**Table of minimum direct gaps for crystals of space group P3m1**

The table below lists the minimum direct gaps of 6 crystals of space group P3m1, which I calculated with G0W0@LDA in ABINIT. Structural relaxation was done separately, with PBEsol, before the calculations reported here. Mean atomic mass is fixed by the formula, so it is not a result of these calculations.

| crystal | mean atomic mass (u) | minimum direct gap (eV) |
|---|---|---|
| Al2GaN3 | 28 | 4.444 |
| Al2GaP3 | 36 | 2.962 |
| Si3Ge | 39 | 1.138 |
| Al2GaAs3 | 58 | 1.634 |
| ZnCd2S3 | 64 | 2.262 |
| Al2GaSb3 | 81 | 0.986 |

The minimum direct gap ranges from 0.986 eV for Al2GaSb3 to 4.444 eV for Al2GaN3. Sorting the table by minimum direct gap puts most crystals in roughly the reverse order by mean atomic mass, so a larger minimum direct gap usually means a lower mean atomic mass.

Not every crystal fits. Compared with Si3Ge, ZnCd2S3 has a larger minimum direct gap (2.262 eV versus 1.138 eV) but a higher mean atomic mass (64 u versus 39 u). Along the series Al2GaN3 4.444 eV, Al2GaP3 2.962 eV, Al2GaAs3 1.634 eV, Al2GaSb3 0.986 eV, only one element changes, moving down its group, and the minimum direct gap falls at every step.